Calculated with PBEsol in VASP, the density, maximum atomic spin moment and density of states near the Fermi level of 11 crystals that contain manganese are collected in the table below.

| crystal | structure | density (g/cm³) | max. spin moment of an atom (μB) | DOS within 0.2 eV of the Fermi level (states/eV per atom) |
|---|---|---|---|---|
| MnCoPt6 | P4/mmm | 18.6 | 3.691 | 1.198 |
| Mn2Au3Ir3 | P-4m2 | 17.9 | 3.774 | 0.855 |
| Mn2CoNi4Pt | Pmm2 | 11.0 | 3.092 | 1.185 |
| MnCoNiPd | Pmmm | 9.7 | 3.129 | 1.264 |
| Mn2Ni | P4/nmm | 9.0 | 0.881 | 1.359 |
| BaMnPb2 | I4/mmm | 8.1 | 3.581 | 0.753 |
| MnFeGe4 | I422 | 8.0 | 1.361 | 0.543 |
| Mn4Fe4CO | Pmmm | 7.3 | 2.904 | 1.155 |
| Mn2CoO3 | P-3m1 | 6.2 | 4.094 | 0.685 |
| MnAlIn | Fmmm | 6.1 | 1.678 | 0.608 |
| MnAl3N | P4/mmm | 3.9 | 2.674 | 0.505 |

Density ranges from 3.9 g/cm³ for MnAl3N up to 18.6 g/cm³ for MnCoPt6. Density and density of states near the Fermi level tend to rise together here, with some exceptions. One exception: Mn2Au3Ir3 has the higher density (17.9 g/cm³ against 9.0 g/cm³ for Mn2Ni), yet its density of states near the Fermi level (0.855 states/eV per atom) is lower than that of Mn2Ni (1.359 states/eV per atom).